**Ionisation energy, electron affinity and minimum direct gap in a set of films with (0001) faces that contain oxygen**

The ionisation energy, electron affinity and minimum direct gap tabulated here were calculated for 9 films with (0001) faces that contain oxygen. The calculations used HSE06@PBE and were run in GPAW. Note on method: the structures were relaxed with PBEsol ahead of, and independently of, the calculations reported here.

```json
[
  {"crystal": "SnO2(0001)", "crystal structure": "P3_121", "film": "6.3 Å", "ionisation energy (eV)": 9.2, "electron affinity (eV)": 6.211, "minimum direct gap (eV)": 3.0},
  {"crystal": "GeO2(0001)", "crystal structure": "P3_221", "film": "15.2 Å", "ionisation energy (eV)": 9.8, "electron affinity (eV)": 4.388, "minimum direct gap (eV)": 5.4},
  {"crystal": "Ga3NO3(0001)", "crystal structure": "P6_3/m", "film": "7.8 Å", "ionisation energy (eV)": 6.3, "electron affinity (eV)": 4.252, "minimum direct gap (eV)": 2.1},
  {"crystal": "Ga2O3(0001)", "crystal structure": "–", "film": "9 Å, Ga at the surface", "ionisation energy (eV)": 8.2, "electron affinity (eV)": 3.612, "minimum direct gap (eV)": 4.7},
  {"crystal": "Se2C5O8(0001)", "crystal structure": "–", "film": "8 Å, Se at the surface", "ionisation energy (eV)": 5.7, "electron affinity (eV)": 3.032, "minimum direct gap (eV)": 3.0},
  {"crystal": "Al2O3(0001)", "crystal structure": "P3_121", "film": "5.5 Å", "ionisation energy (eV)": 8.3, "electron affinity (eV)": 2.991, "minimum direct gap (eV)": 5.3},
  {"crystal": "LiNbO3(0001)", "crystal structure": "R-3", "film": "9.5 Å", "ionisation energy (eV)": 7.9, "electron affinity (eV)": 1.946, "minimum direct gap (eV)": 6.0},
  {"crystal": "Y2O3(0001)", "crystal structure": "P-3m1", "film": "11.6 Å", "ionisation energy (eV)": 7.6, "electron affinity (eV)": 1.662, "minimum direct gap (eV)": 6.0},
  {"crystal": "La2O3(0001)", "crystal structure": "P-3m1", "film": "12.1 Å", "ionisation energy (eV)": 6.6, "electron affinity (eV)": 0.982, "minimum direct gap (eV)": 5.8}
]
```

Crystals with a larger electron affinity tend, on the whole, to have a smaller minimum direct gap. An exception is GeO2(0001) compared with Se2C5O8(0001): although the electron affinity of GeO2(0001) is larger (4.388 eV against 3.032 eV), its minimum direct gap is larger (5.4 eV against 3.0 eV). Although the electron affinity of Se2C5O8(0001) (3.032 eV) is close to that of Al2O3(0001) (2.991 eV), their minimum direct gaps differ markedly: 3.0 eV against 5.3 eV.